## Films with (110) faces that contain scandium: calculated mean nearest-neighbour distance and surface energy

The table below lists the mean nearest-neighbour distance and surface energy of 8 films with (110) faces that contain scandium, as calculated with SevenNet-0 in SevenNet.

```
crystal,crystal structure,film,mean nearest-neighbour distance (Å),surface energy (J/m²)
MgSc(110),CsCl type,10.1 Å,3.0674,0.83
Y2Sc2InN5(110),I4/mmm,4.8 Å,2.2111,0.83
ScTaGa2As2(110),F222,4.4 Å,2.6131,0.54
ScPdSb(110),half-Heusler,6.7 Å,2.6878,0.98
ScInN2(110),P4/mmm,6.8 Å,2.2583,0.85
ScCoSn(110),Fmmm,4.6 Å,2.5068,0.99
YScInN3(110),I4mm,9.5 Å,2.2590,0.77
ScTaMnCo(110),P4mm,6.5 Å,2.5676,1.80
```

Of the crystals in the table, MgSc(110) has the largest mean nearest-neighbour distance, at 3.0674 Å, and Y2Sc2InN5(110) has the smallest, at 2.2111 Å. No clear relation between surface energy and mean nearest-neighbour distance is apparent in this table.